This table gives calculated values of mean nearest-neighbour distance and formation energy for 16 crystals that contain vanadium. The calculations were done with r2SCAN+D3(BJ) in the unnamed code. Only the mean atomic mass column was not calculated in this way: it is taken from the formula. These results do not show whether each crystal can be made in practice, and some of them are known only on paper.

```
crystal     structure  mean atomic mass (u)  mean nearest-neighbour distance (Å)  formation energy (eV/atom)
VPtSe3S          P3m1                 85.83                                 2.47                      −0.658
NbV2C3          P-3m1                 38.47                                 2.11                      −0.586
ScVO4          I4_1/a                 26.65                                 1.80                      −3.144
VWMo2S8          Imm2                 56.93                                 2.38                      −1.048
VGeS4          I4_1md                 41.97                                 2.28                      −0.563
V2Ga           I4/mmm                 57.20                                 2.55                      −0.256
Ca3V2O8          C2/m                 26.93                                 1.84                      −3.104
TiVW2Te3S5         Cm                 84.13                                 2.46                      −0.769
YVO4           I4_1/a                 33.97                                 1.82                      −3.298
Hf4Ta3VSi8       Pmm2                 95.78                                 2.59                      −0.372
Li2VO2F          C2/m                 19.30                                 1.97                      −2.709
V2Al           I4/mmm                 42.96                                 2.55                      −0.220
V2W2Te3S5          Cm                 84.39                                 2.44                      −0.700
TiV2C2           R-3m                 34.75                                 2.03                      −0.791
V2S5             C2/c                 37.45                                 2.14                      −0.901
VBiC2          P6_3mc                 70.99                                 2.01                       0.831
```

As a rule, crystals with a larger mean nearest-neighbour distance also have a higher formation energy, though there are exceptions. Compared with VBiC2, TiVW2Te3S5 has the larger mean nearest-neighbour distance (2.46 Å against 2.01 Å), yet its formation energy of −0.769 eV/atom is lower than the 0.831 eV/atom of VBiC2.

Averaged over the 4 crystals that contain oxygen, the formation energy is −3.064 eV/atom, compared with −0.503 eV/atom for the remaining crystals. The formation energy ranges from −3.298 eV/atom for YVO4 up to 0.831 eV/atom for VBiC2.